**Transverse speed of sound, density and elastic constant C11 for a set of crystals of space group P4/mmm**

For 8 crystals of space group P4/mmm, the table shows the transverse speed of sound, density and elastic constant C11. These were obtained from LDA calculations in VASP. Densities from LDA are usually slightly too high. This is because the volumes are slightly smaller than measured.

| crystal | transverse speed of sound (km/s) | density (g/cm³) | C11 (GPa) |
|---|---|---|---|
| NiIr3 | 3.14 | 20.22 | 661.46 |
| TiTaCo6 | 3.56 | 11.04 | 397.71 |
| Ba2ZrPbO6 | 3.40 | 7.50 | 267.27 |
| K2TaNbO6 | 4.65 | 5.99 | 471.49 |
| K2TaNbSe6 | 2.42 | 5.44 | 148.94 |
| YScN2 | 5.25 | 5.35 | 390.97 |
| Ge2SeS | 3.15 | 5.35 | 140.98 |
| K2TaNbS6 | 3.27 | 4.15 | 192.16 |

The elastic constant C11 and the density tend to rise together. Where the elastic constant C11 is higher, the density is mostly higher too. YScN2 does not fit the pattern when set beside K2TaNbSe6. Its elastic constant C11 is higher (390.97 GPa against 148.94 GPa). Its density is lower (5.35 g/cm³ against 5.44 g/cm³). Along K2TaNbO6 471.49 GPa, K2TaNbS6 192.16 GPa, K2TaNbSe6 148.94 GPa, one element is replaced by the next one down its group. Each step lowers the elastic constant C11.